# Crystals that contain oxygen: maximum atomic spin moments

Calculated with PBE+U in GPAW, the maximum atomic spin moments of 8 crystals that contain oxygen are listed here. Structures come from an earlier relaxation with PBE. Mean atomic masses come from the formulas, not from the calculations.

<table>
<tr><th>crystal</th><th>max. spin moment of an atom (μB)</th><th>mean atomic mass (u)</th></tr>
<tr><td>ScFeO3 (R3c)</td><td>4.14</td><td>29.8</td></tr>
<tr><td>TiFe2PbO6 (R3)</td><td>4.14</td><td>46.3</td></tr>
<tr><td>Fe2RuBiO6 (R3)</td><td>4.10</td><td>51.8</td></tr>
<tr><td>FeCoW2O8 (P2)</td><td>3.58</td><td>50.9</td></tr>
<tr><td>ZrFe2PbO6 (R3)</td><td>4.14</td><td>50.6</td></tr>
<tr><td>Fe2O3 (R-3c)</td><td>4.17</td><td>31.9</td></tr>
<tr><td>HfFe2PbO6 (R3)</td><td>4.14</td><td>59.3</td></tr>
<tr><td>VInB2O6 (R-3)</td><td>1.86</td><td>28.3</td></tr>
</table>

Knowing the maximum atomic spin moment of a crystal here says little about its mean atomic mass. For TiFe2PbO6 and Fe2O3 the maximum atomic spin moments are nearly equal, 4.14 μB and 4.17 μB, while the mean atomic masses differ clearly, 46.3 u and 31.9 u.